## Shear modulus, maximum zone-centre phonon frequency without LO shift and transverse speed of sound of crystals of two elements

The shear modulus, maximum zone-centre phonon frequency without LO shift and transverse speed of sound of 9 crystals of two elements are given below. Each value is a calculated result. The calculations used PET-OMAD-S in UPET 0.3.1.

```
crystal               shear modulus (GPa)  max. phonon at Γ, no LO shift (cm⁻¹)  transverse speed of sound (km/s)
Nb8In (I4/mmm)                      25.01                                   197                               1.7
Cu3Pd (Cu3Au type)                  55.69                                   244                               2.3
VMo (CsCl type)                     50.91                                   301                               2.4
CaSi2 (I4_1/amd)                    39.81                                   478                               3.9
Si9C (I-4)                          65.31                                   684                               5.1
GaN (P4_2/mnm)                      83.32                                   716                               3.8
Mg2Pb (antifluorite)                25.30                                   199                               2.2
ZrO2 (P4_2/nmc)                     80.47                                   632                               3.6
NaGe2 (CdI2 type)                   15.37                                   244                               2.0
```

Si9C has the highest transverse speed of sound in the table, at 5.1 km/s. Nb8In has the lowest, at 1.7 km/s. Crystals with a higher transverse speed of sound mostly have a higher maximum zone-centre phonon frequency without LO shift as well. This is a tendency, not a strict rule. Compare CaSi2 with GaN. The transverse speed of sound is higher for CaSi2, at 3.9 km/s against 3.8 km/s. The maximum zone-centre phonon frequency without LO shift of CaSi2, 478 cm⁻¹, is nevertheless lower than that of GaN, 716 cm⁻¹.